## Point defects in crystals that contain tantalum: distance to the site's neighbours and change in volume per atom

These are calculated values, not measured ones: distance to the site's neighbours and change in volume per atom for 10 point defects in crystals that contain tantalum, computed with PET-OMAD-S using UPET.

| crystal | crystal structure | defect | mean distance to neighbours (Å) | change in volume (%) |
|---|---|---|---|---|
| TaNbCN | P3m1 | 25% P | 2.353 | 5.89 |
| TaNb3N4 | Pmm2 | 16.7% Sb | 2.380 | 3.49 |
| TaVC2 | R-3m | 25% Mo | 2.158 | 1.85 |
| TaNbO5 | P2/m | Zr-doped, cell of 28 atoms | 2.072 | 1.50 |
| Ta4As3P | C2 | Sb-doped, cell of 32 atoms | 2.700 | 1.39 |
| TaCo2Ru | P4/mmm | 25% Pd | 2.629 | 0.36 |
| Ta3Al5 | P4/mmm | Ge-doped, cell of 32 atoms | 2.840 | -0.06 |
| TaP | WC type | W-doped, cell of 36 atoms | 2.489 | -0.50 |
| TaSiC2 | P6_3mc | 6.25% N | 1.990 | -0.76 |
| ZrTa4C5 | R-3m | 25% W | 2.194 | -1.29 |

TaNbCN with 25% P has the largest change in volume per atom in the table at 5.89 %, and ZrTa4C5 with 25% W the smallest change in volume per atom at -1.29 %. Sorting by distance to the site's neighbours does not put the change in volume per atom in any recognizable order.